We calculated the basal-plane phonon-limited resistivity at 300 K, Fermi velocity and volume per atom of 11 crystals of space group P-6m2 with r2SCAN in the unnamed code. The results are collected in the table.

| crystal | basal-plane phonon-limited resistivity at 300 K (μΩ cm) | mean Fermi velocity (×10⁵ m/s) | volume per atom (Å³) |
|---|---|---|---|
| RuMoGe | 14 | 5.4 | 14.5 |
| W2SiB | 66 | 3.9 | 13.0 |
| TaRuGe | 33 | 6.2 | 15.3 |
| CuIr3 | 14 | 4.2 | 13.7 |
| Au3Pt | 4 | 9.7 | 16.9 |
| Mo2AsP | 16 | 5.9 | 15.2 |
| Ir3Mo | 13 | 4.9 | 14.5 |
| Mo2SiC | 30 | 4.5 | 12.5 |
| LaAlSi | 33 | 4.4 | 23.1 |
| TaVN2 | 28 | 3.0 | 9.7 |
| NbWC2 | 23 | 3.8 | 11.0 |

Among these crystals, the Fermi velocity is highest for Au3Pt, at 9.7 ×10⁵ m/s, and lowest for TaVN2, at 3.0 ×10⁵ m/s. The volume per atom and the Fermi velocity tend to rise together: a larger volume per atom usually comes with a higher Fermi velocity. LaAlSi does not follow this tendency: its volume per atom is larger than that of RuMoGe (23.1 Å³ compared with 14.5 Å³), yet its Fermi velocity is lower (4.4 ×10⁵ m/s compared with 5.4 ×10⁵ m/s).